# Films with (001) faces, calculated maximum atomic spin moment and work function

Maximum atomic spin moment and work function were calculated for 9 films with (001) faces with LDA in CP2K 2026.2 and are collected below. Relaxation was done separately, with PBEsol.

```
crystal        crystal structure    film  max. spin moment of an atom (μB)  work function (eV)
Ni(001)                      fcc   5.2 Å                               0.7               5.064
Ga3Fe(001)              P4_2/mnm  16.2 Å                               1.4               4.680
Co3Se4(001)                 C2/m   5.3 Å                               0.6               5.021
CoCu2(001)                I4/mmm  11.0 Å                               1.6               4.959
Mn2ZnS3(001)                Immm  21.4 Å                               4.5               3.906
MnSi(001)                  P2_13   9.0 Å                               3.0               4.271
Fe(001)                      bcc   4.3 Å                               3.1               3.398
MnFe2Ni3(001)               P2/m   6.1 Å                               3.2               4.923
FeB4(001)                   Pnnm   9.0 Å                               0.9               5.648
```

Range of maximum atomic spin moment: from 0.6 μB for Co3Se4(001) to 4.5 μB for Mn2ZnS3(001). Crystals with a larger maximum atomic spin moment mostly have a smaller work function. MnFe2Ni3(001) vs MnSi(001): the maximum atomic spin moment of MnFe2Ni3(001) is larger (3.2 μB vs 3.0 μB), its work function larger (4.923 eV vs 4.271 eV). Contrary to the trend. 3 crystals contain manganese. Their mean maximum atomic spin moment is 3.6 μB, against 1.4 μB for the rest.